The mean nearest-neighbour distance and density of 19 elemental crystals were computed with VASP, using PBE+rVV10L, and are shown in the following table.

| crystal | structure | mean nearest-neighbour distance (Å) | density (g/cm³) |
|---|---|---|---|
| C | R-3m | 1.424 | 2.1 |
| Al | fcc | 2.849 | 2.7 |
| Ti | fcc | 2.896 | 4.6 |
| Ti | bcc | 2.807 | 4.7 |
| Se | P3_221 | 2.440 | 5.1 |
| Ge | hcp | 2.981 | 6.3 |
| Sb | R-3m | 2.950 | 6.5 |
| Sn | Pm-3m | 3.066 | 6.8 |
| Fe | I4/mmm | 2.410 | 8.7 |
| Bi | R-3m | 3.105 | 9.8 |
| Mo | fcc | 2.821 | 10.0 |
| Mo | bcc | 2.730 | 10.2 |
| Ag | bcc | 2.836 | 10.2 |
| Ag | P6_3/mmc | 2.895 | 10.3 |
| Bi | fcc | 3.534 | 11.1 |
| Pd | bcc | 2.702 | 11.6 |
| W | I4/mmm | 2.687 | 18.6 |
| W | bcc | 2.752 | 19.0 |
| Pt | hcp | 2.753 | 20.8 |

For this set of crystals, the density and the mean nearest-neighbour distance appear to vary independently of each other. The mean nearest-neighbour distance ranges from 1.424 Å for C to 3.534 Å for Bi (fcc).